# Crystals of three elements: formation energy, density of states near the Fermi level and Fermi velocity

Listed below are 9 crystals of three elements with their formation energy, density of states near the Fermi level and Fermi velocity. The values were calculated in VASP at the PBE level. The mean atomic mass in the table was not a result of the calculations but followed from the formula.

```
crystal,formation energy (eV/atom),mean atomic mass (u),DOS within 0.2 eV of the Fermi level (states/eV per atom),mean Fermi velocity (×10⁵ m/s)
FeCo2Ni (Pmm2),-0.0126,58,0.855,3.071
AlIr2W (Heusler),-0.1355,149,1.411,2.567
Mg2ZnAg (Heusler),-0.1610,55,0.285,12.436
TiNi2Cu (Heusler),-0.2852,57,0.943,3.282
InAgO2 (P4/mmm),-0.5291,64,0.220,8.441
Hf2ZnPt (P4mm),-0.5809,154,0.593,3.942
V2PN (R-3m),-0.8289,37,0.700,2.557
HfMoP2 (P-3m1),-0.8516,84,0.412,3.860
LiMnS2 (R-3m),-0.8604,31,0.433,3.411
```

In most cases, a higher density of states near the Fermi level went with a lower Fermi velocity. One counterexample was TiNi2Cu, whose density of states near the Fermi level of 0.943 states/eV per atom was higher than that of V2PN, at 0.700 states/eV per atom. Its Fermi velocity, 3.282 ×10⁵ m/s, was nevertheless higher than the 2.557 ×10⁵ m/s found for V2PN. The calculated Fermi velocity was highest for Mg2ZnAg (12.436 ×10⁵ m/s) and lowest for V2PN (2.557 ×10⁵ m/s).